Below are the maximum atomic spin moment, substitution energy and change in volume per atom of 17 point defects in crystals that contain nickel, as calculated using PBEsol in the unnamed plane-wave code.

| crystal | crystal structure | defect | max. spin moment of an atom (μB) | substitution energy (eV) | change in volume (%) |
|---|---|---|---|---|---|
| GeNi2O4 | spinel | P-doped, cell of 56 atoms | 1.5 | 3.64 | 2.05 |
| NbNi3 | Pmmn | Fe-doped, cell of 32 atoms | 2.7 | 1.49 | -1.30 |
| CrNiSe2 | P-3m1 | N-doped, cell of 36 atoms | 2.6 | 0.91 | -1.57 |
| Co3Ni3Pt2 | Pmmm | Ru-doped, cell of 32 atoms | 1.9 | 0.67 | 0.85 |
| Fe4CoNi2Pt | P4/mmm | Zn-doped, cell of 32 atoms | 2.6 | -0.10 | 0.68 |
| FeNi3 | I4/mmm | Pt-doped, cell of 32 atoms | 2.8 | -0.19 | 1.65 |
| NiCuS2 | P3m1 | Mn-doped, cell of 36 atoms | 2.8 | -0.23 | 0.56 |
| CoNiCu4 | R-3m | Pt-doped, cell of 24 atoms | 1.5 | -0.36 | 2.41 |
| Ni7Cu | Fm-3m | Zn-doped, cell of 32 atoms | 0.6 | -0.43 | 0.62 |
| InNi3 | Cu3Au type | Pt-doped, cell of 32 atoms | 0.3 | -0.47 | 1.37 |
| Ni2SiO4 | spinel | Fe-doped, cell of 28 atoms | 3.6 | -0.50 | 0.80 |
| CaNi4O8 | R-3m | Co-doped, cell of 26 atoms | 1.3 | -1.00 | -1.57 |
| Ni | fcc | V-doped, cell of 27 atoms | 0.6 | -1.02 | 0.34 |
| FeCoNi | I4mm | Al-doped, cell of 27 atoms | 2.4 | -1.27 | 0.47 |
| FeCo3Ni3Pt | P-4m2 | Al-doped, cell of 32 atoms | 2.6 | -1.52 | 0.55 |
| ZnNi3O4 | R-3m | Li-doped, cell of 32 atoms | 1.3 | -2.73 | -0.59 |
| NiO | R-3m | Ca-doped, cell of 28 atoms | 1.3 | -4.62 | 2.98 |

For this set of crystals, knowing the change in volume per atom gives little guide to the substitution energy. All defects are taken as neutral. Energies refer to exchange of atoms with the pure elements.